We calculate the c-axis thermal expansion coefficient at 300 K, Young's modulus and lattice parameter a of 9 crystals of the WC type with PBEsol, using Quantum ESPRESSO, and collect the values in the table below.

| crystal | c-axis thermal expansion coefficient at 300 K (×10⁻⁶/K) | Young's modulus (GPa) | a (Å) |
|---|---|---|---|
| TiSe | 8.4 | 221 | 3.3684 |
| VSe | 11.0 | 248 | 3.2730 |
| MoP | 5.0 | 366 | 3.2059 |
| LiMg | 31.7 | 25 | 3.0960 |
| NbC | 6.3 | 282 | 3.0279 |
| NbN | 3.8 | 559 | 2.9340 |
| TaN | 3.9 | 626 | 2.9236 |
| VN | 3.6 | 672 | 2.7097 |
| LiIr | 18.8 | 176 | 2.6376 |

VN marks the lower end of the c-axis thermal expansion coefficient at 300 K values with 3.6 ×10⁻⁶/K, and LiMg the upper end with 31.7 ×10⁻⁶/K. Where the c-axis thermal expansion coefficient at 300 K is larger, the Young's modulus is mostly lower. Counter to this tendency, the Young's modulus of VSe (248 GPa) is higher than that of TiSe (221 GPa), even though the c-axis thermal expansion coefficient at 300 K of VSe is larger (11.0 ×10⁻⁶/K vs 8.4 ×10⁻⁶/K). In the series VN 3.6 ×10⁻⁶/K, NbN 3.8 ×10⁻⁶/K, TaN 3.9 ×10⁻⁶/K, one element moves down its group from entry to entry, and the c-axis thermal expansion coefficient at 300 K increases every time.